### Table of Poisson's ratio, density of states near the Fermi level, Debye temperature and longitudinal speed of sound for elemental crystals

Calculations with PBE in ABINIT 10.8.3 gave the Poisson's ratio, density of states near the Fermi level, Debye temperature and longitudinal speed of sound shown here for 6 elemental crystals.

```
crystal,structure,Poisson's ratio,DOS within 0.2 eV of the Fermi level (states/eV per atom),elastic Debye temperature (K),longitudinal speed of sound (km/s)
Mo,bcc,0.299,0.6,457.6,6.453
Al,hcp,0.374,0.4,364.1,6.172
Ta,bcc,0.348,1.3,254.0,4.145
Re,fcc,0.281,0.9,405.0,5.454
Ba,bcc,0.240,1.3,101.2,2.095
W,bcc,0.289,0.4,368.9,5.157
```

The table shows a tendency for the longitudinal speed of sound to be higher in crystals whose Debye temperature is higher. Against the trend, Re, although its Debye temperature (405.0 K) is higher than that of Al (364.1 K), has a longitudinal speed of sound of 5.454 km/s, which is lower than the 6.172 km/s of Al.